The table lists the ionisation energy and electron affinity of 10 sheets that contain selenium. All values were calculated with optB88-vdW in CP2K. The crystal structures had been relaxed with PBE+D3(BJ) before these calculations.

\begin{tabular}{lrrr}
\hline
crystal & form & ionisation energy (eV) & electron affinity (eV) \\
\hline
PtSe2 & 2 layers & 4.980 & 4.732 \\
WMoSe4 & 2 layers & 5.178 & 4.021 \\
GaInTeSe & 2 layers & 5.337 & 4.516 \\
ZrSe3 & single layer & 5.423 & 5.107 \\
WSeS & single layer & 5.512 & 3.807 \\
ZrHf3Se8 & single layer & 5.771 & 5.236 \\
ZrHfSnSe6 & 2 layers & 5.925 & 5.899 \\
HfSn2Se6 & 2 layers & 6.122 & 5.821 \\
PtSn2Se2S4 & 2 layers & 6.203 & 5.238 \\
Re3Se4Cl & 2 layers & 6.399 & 5.243 \\
\hline
\end{tabular}

The electron affinity is largest for ZrHfSnSe6, with 5.899 eV. It is smallest for WSeS, with 3.807 eV. The ionisation energy and the electron affinity tend to rise together. Some crystals do not follow this.

WSeS has a higher ionisation energy than PtSe2, at 5.512 eV against 4.980 eV. Yet its electron affinity is smaller, at 3.807 eV against 4.732 eV. PtSn2Se2S4 too goes against the tendency when set beside ZrHfSnSe6. It has the higher ionisation energy of the two, 6.203 eV compared with 5.925 eV for ZrHfSnSe6. Its electron affinity, 5.238 eV, is smaller than the 5.899 eV found for ZrHfSnSe6.